Below are calculated values of the maximum atomic spin moment, density and lattice parameter a for 9 crystals of space group I-4 that contain oxygen. The method throughout was PBEsol, run in the unnamed plane-wave code.

\begin{tabular}{lrrr}
\hline
crystal & max. spin moment of an atom (μB) & density (g/cm³) & a (Å) \\
\hline
Cu4SiGeO8 & 0.465 & 4.984 & 6.99 \\
Ce2NbVO8 & 0.668 & 5.987 & 5.21 \\
ZnCdNi4O8 & 0.706 & 6.262 & 5.94 \\
SrCaZrRuO6 & 1.055 & 5.554 & 5.56 \\
ZrHfNbVO8 & 1.317 & 7.042 & 4.97 \\
Zr2NbVO8 & 1.327 & 5.880 & 4.98 \\
Hf2NbVO8 & 1.365 & 8.216 & 4.97 \\
MnAlCdAgO4 & 3.963 & 5.693 & 4.97 \\
Sm2NbVO8 & 4.936 & 6.338 & 5.18 \\
\hline
\end{tabular}

Maximum atomic spin moment runs from 0.465 μB for Cu4SiGeO8 up to 4.936 μB for Sm2NbVO8. There is a general tendency in the table for a larger lattice parameter a to go with a smaller maximum atomic spin moment, although it does not hold for every pair.

It does not hold for Sm2NbVO8 against ZrHfNbVO8: lattice parameter a 5.18 Å against 4.97 Å, but maximum atomic spin moment 4.936 μB against 1.317 μB, so the maximum atomic spin moment of Sm2NbVO8 is larger. Lattice parameter a hardly separates Zr2NbVO8 from MnAlCdAgO4 (4.98 Å and 4.97 Å), whereas maximum atomic spin moment does so clearly (1.327 μB and 3.963 μB).